# A table of crystals of two elements with density and volume per atom

The density and volume per atom below are computed values. We got them with BLYP+D4 in VASP, for 8 crystals of two elements. Don't count the mean atomic mass as a result. It comes from the formula alone.

```
crystal    structure  density (g/cm³)  volume per atom (Å³)  mean atomic mass (u)
Au2Pb    cubic Laves             14.9                  22.4                   200
Bi2Se3          R-3m              7.6                  28.8                   131
TaSe2      CdI2 type              8.4                  22.2                   113
TaC        rock salt             14.1                  11.3                    96
CdF2        fluorite              6.1                  13.7                    50
ZnO         wurtzite              5.5                  12.2                    41
FeO          WC type              6.1                   9.8                    36
ScF3       ReO3 type              2.5                  16.8                    25
```

- The volume per atom runs from 9.8 Å³ for FeO up to 28.8 Å³ for Bi2Se3.
- Now compare the volume per atom with the mean atomic mass. A larger volume per atom mostly comes with a higher mean atomic mass.
- The trend isn't perfect. Compare ScF3 with TaC. Volume per atom: 16.8 Å³ and 11.3 Å³. Mean atomic mass: 25 u and 96 u. So ScF3 has the larger volume per atom, but its mean atomic mass is lower.